I ran optB88-vdW calculations in SIESTA for 11 crystals that contain lead, and the table gives the formation energy, minimum direct gap and volume per atom that came out of them. The mean atomic mass is not a result of the calculations. It follows from the formula.

| crystal | mean atomic mass (u) | formation energy (eV/atom) | minimum direct gap (eV) | volume per atom (Å³) |
|---|---|---|---|---|
| HfTiPb2O6 (Pmm2) | 73.68 | -2.773 | 2.520 | 13.7 |
| SnPbO3 (Amm2) | 74.78 | -1.625 | 1.443 | 14.5 |
| BaSn2PbO6 (Amm2) | 67.79 | -2.071 | 0.854 | 14.7 |
| SiPbC2 (R3m) | 64.83 | 0.821 | 0.710 | 14.7 |
| Ta2Sn2Pb4O13 (Imm2) | 77.91 | -2.135 | 1.753 | 14.9 |
| Ba2TiPbO6 (P4mm) | 62.57 | -2.772 | 0.924 | 15.0 |
| Y2ZrPbO6 (R32) | 57.22 | -3.141 | 1.970 | 15.2 |
| CdPbPF (P4/nmm) | 92.40 | -0.955 | 1.063 | 20.8 |
| Pb2SbAsTe5 (P3m1) | 138.79 | -0.214 | 0.324 | 33.7 |
| PbTe (rock salt) | 167.40 | -0.447 | 0.916 | 35.8 |
| PbTe (NiAs type) | 167.40 | -0.408 | 0.407 | 36.4 |

On the whole, the formation energy is lower where the minimum direct gap is larger, though not in every case. Compare SnPbO3 with Ba2TiPbO6. Although SnPbO3 has the larger minimum direct gap, 1.443 eV against 0.924 eV, its formation energy of -1.625 eV/atom is higher than that of Ba2TiPbO6, -2.772 eV/atom. Compare Ba2TiPbO6 with PbTe (rock salt). With 0.924 eV and 0.916 eV, the two are almost alike in minimum direct gap, yet the formation energy is -2.772 eV/atom for Ba2TiPbO6 and -0.447 eV/atom for PbTe (rock salt).